**Computed minimum optical phonon frequency and density of states near the Fermi level for crystals of space group Pm-3m**

Using PBE in SIESTA, minimum optical phonon frequency and density of states near the Fermi level were calculated for 10 crystals of space group Pm-3m, and the table gives the results.

```
crystal  min. optical phonon at Γ (cm⁻¹)  DOS within 0.2 eV of the Fermi level (states/eV per atom)
ZrRu3C                               157                                                       0.32
Cr3GaN                                88                                                       1.03
Ru3GaC                               -69                                                       0.97
Mg3InB                               114                                                       0.41
Sc3GeSn                               37                                                       0.60
Lu3PbS4                               20                                                       0.43
Sc3SnC                               142                                                       0.50
ScRu3C                               122                                                       0.68
Sc3TiN4                              229                                                       0.17
LaB6                                 152                                                       0.13
```

Cr3GaN shows the highest density of states near the Fermi level here (1.03 states/eV per atom), LaB6 the lowest (0.13 states/eV per atom). The density of states near the Fermi level and the minimum optical phonon frequency tend to move in opposite directions: a crystal whose density of states near the Fermi level is higher usually has a lower minimum optical phonon frequency.

Compare ScRu3C with Lu3PbS4: ScRu3C has the higher density of states near the Fermi level, 0.68 states/eV per atom against 0.43 states/eV per atom, and still its minimum optical phonon frequency (122 cm⁻¹) is higher than that of Lu3PbS4 (20 cm⁻¹). Comparing Sc3SnC with Mg3InB gives a further exception: the density of states near the Fermi level is higher for Sc3SnC (0.50 states/eV per atom) than for Mg3InB (0.41 states/eV per atom), but the minimum optical phonon frequency is higher for Sc3SnC (142 cm⁻¹) than for Mg3InB (114 cm⁻¹).

Reading the table: each phonon frequency listed with a minus sign is imaginary. Where one appears, the structure is not stable as given.